# Lattice parameter b, density and lattice parameter a of crystals of space group Pmc2_1 that contain phosphorus from calculation

We report the lattice parameter b, density and lattice parameter a of 6 crystals of space group Pmc2_1 that contain phosphorus. Each value was calculated with PBEsol, as implemented in the unnamed plane-wave code.

| crystal | b (Å) | density (g/cm³) | a (Å) |
|---|---|---|---|
| ScMnNi2P2 | 6.8515 | 6.216 | 3.5821 |
| In2PN | 6.6463 | 5.719 | 3.8295 |
| GaInAsP | 7.0528 | 5.042 | 4.0647 |
| GaBP2 | 6.1562 | 3.839 | 3.4529 |
| AlInP2 | 6.9227 | 3.721 | 3.9959 |
| GaAlP2 | 6.6609 | 3.245 | 3.8489 |

Crystals with a larger lattice parameter a tend to have a larger lattice parameter b as well. The trend does not hold for In2PN and ScMnNi2P2. Although the lattice parameter a of In2PN is larger (3.8295 Å compared with 3.5821 Å), its lattice parameter b is smaller, at 6.6463 Å against 6.8515 Å. Of the crystals in the table, GaInAsP has the largest lattice parameter a (4.0647 Å) and GaBP2 the smallest lattice parameter a (3.4529 Å).